**Point defects in crystals that contain niobium: density of states near the Fermi level, distance to the site's neighbours and change in volume per atom**

For 16 point defects in crystals that contain niobium, the density of states near the Fermi level, distance to the site's neighbours and change in volume per atom were calculated at the PBEsol level using VASP. The results are collected in the following table.

<table>
<tr><th>crystal</th><th>crystal structure</th><th>defect</th><th>DOS within 0.4 eV of the Fermi level (states/eV per atom)</th><th>mean distance to neighbours (Å)</th><th>change in volume (%)</th></tr>
<tr><td>Nb3RuN4</td><td>P3m1</td><td>16.7% Sn, −0.75% biaxial strain in the (0001) plane</td><td>0.45</td><td>2.9084</td><td>7.7</td></tr>
<tr><td>TaNb3Se8</td><td>P2/m</td><td>Sb-doped, cell of 24 atoms</td><td>0.54</td><td>2.7898</td><td>3.7</td></tr>
<tr><td>Ta3NbC3</td><td>R3m</td><td>P-doped, cell of 28 atoms</td><td>0.38</td><td>2.3575</td><td>2.8</td></tr>
<tr><td>TaNbB2</td><td>Amm2</td><td>7.14% Cl</td><td>0.34</td><td>2.3230</td><td>2.3</td></tr>
<tr><td>TaNb3C2N2</td><td>Pm</td><td>25% B</td><td>0.57</td><td>2.2598</td><td>1.4</td></tr>
<tr><td>Nb</td><td>bcc</td><td>Lu-doped, cell of 32 atoms</td><td>1.42</td><td>2.9257</td><td>1.1</td></tr>
<tr><td>Nb3Ga</td><td>Pm-3n</td><td>Sb-doped, cell of 32 atoms</td><td>1.20</td><td>2.9177</td><td>1.0</td></tr>
<tr><td>NbB2</td><td>P6/mmm</td><td>6.25% C, +1.2% biaxial strain in the (0001) plane</td><td>0.34</td><td>1.7613</td><td>0.3</td></tr>
<tr><td>TaNb3CN3</td><td>Pmm2</td><td>8.33% O</td><td>0.30</td><td>2.2559</td><td>0.1</td></tr>
<tr><td>NbAl2Ni</td><td>I-4m2</td><td>Ga-doped, cell of 36 atoms</td><td>0.80</td><td>2.7332</td><td>-0.1</td></tr>
<tr><td>Nb2SnC</td><td>P6_3/mmc</td><td>12.5% N</td><td>0.49</td><td>2.1719</td><td>-0.2</td></tr>
<tr><td>Ta2NbN3</td><td>P3</td><td>Mo-doped, cell of 36 atoms</td><td>0.17</td><td>2.0141</td><td>-0.3</td></tr>
<tr><td>Ta3Nb</td><td>Fm-3m</td><td>Li-doped, cell of 32 atoms</td><td>1.21</td><td>2.7873</td><td>-0.7</td></tr>
<tr><td>TaNb3C4</td><td>C2/m</td><td>12.5% H</td><td>0.35</td><td>2.2671</td><td>-0.8</td></tr>
<tr><td>Sr2TiNbO6</td><td>I4/m</td><td>25% Y</td><td>0.31</td><td>2.7471</td><td>-1.3</td></tr>
<tr><td>NbVO4</td><td>Imm2</td><td>25% N</td><td>0.34</td><td>1.7913</td><td>-3.1</td></tr>
</table>

Crystals with a larger distance to the site's neighbours tend to have a higher density of states near the Fermi level as well. An exception: Sr2TiNbO6 with 25% Y has a larger distance to the site's neighbours than Nb2SnC with 12.5% N (2.7471 Å and 2.1719 Å), but the density of states near the Fermi level of Sr2TiNbO6 with 25% Y, 0.31 states/eV per atom, is lower than that of Nb2SnC with 12.5% N, 0.49 states/eV per atom. Reading down the density of states near the Fermi level column, the highest value is that of Lu-doped Nb, 1.42 states/eV per atom, and the lowest value is that of Mo-doped Ta2NbN3, 0.17 states/eV per atom. Compare Sb-doped TaNb3Se8 and Li-doped Ta3Nb. Their distances to the site's neighbours are close (2.7898 Å and 2.7873 Å), while their densities of states near the Fermi level are not (0.54 states/eV per atom and 1.21 states/eV per atom).